Using vdW-DF-cx in SIESTA, we calculated the volume per atom and density of 16 crystals that contain gold, and the results are collected in the table below. Mean atomic masses come straight from the formulae rather than from the calculations.

| crystal | volume per atom (Å³) | density (g/cm³) | mean atomic mass (u) |
|---|---|---|---|
| GaAuBi2 (P4/mmm) | 24.233 | 11.73 | 171.2 |
| InAu2Sb (P-6m2) | 22.881 | 11.44 | 157.6 |
| LuAu (CsCl type) | 21.048 | 14.67 | 186.0 |
| Ag5Au4Sn3 (P3m1) | 19.107 | 12.19 | 140.3 |
| Au2P3 (C2/m) | 18.913 | 8.55 | 97.4 |
| Ga3Au (Pm-3n) | 18.266 | 9.23 | 101.5 |
| MgAu (CsCl type) | 17.623 | 10.42 | 110.6 |
| Hf2Al3Au (R-3m) | 17.288 | 10.16 | 105.8 |
| AuHgPd2 (Heusler) | 16.640 | 15.23 | 152.6 |
| AlAu2 (I4/mmm) | 16.476 | 14.14 | 140.3 |
| AgAuPd2 (C2/m) | 15.804 | 13.60 | 129.4 |
| LiAuPd2 (Heusler) | 15.067 | 11.48 | 104.2 |
| Zn2Au (I4/mmm) | 14.870 | 12.20 | 109.2 |
| NbAuSe2O7 (Cmcm) | 13.764 | 6.14 | 50.9 |
| Cu3Au (Cu3Au type) | 13.046 | 12.33 | 96.9 |
| AlAuO2 (P4/mmm) | 12.510 | 8.49 | 64.0 |

GaAuBi2 has the largest volume per atom in the table, 24.233 Å³, and AlAuO2 the smallest volume per atom, 12.510 Å³. Where the volume per atom is larger, the mean atomic mass is usually higher as well. One pair that breaks the pattern is Au2P3 and AgAuPd2. Although Au2P3 has a larger volume per atom (18.913 Å³, compared with 15.804 Å³ for AgAuPd2), its mean atomic mass is lower (97.4 u, compared with 129.4 u).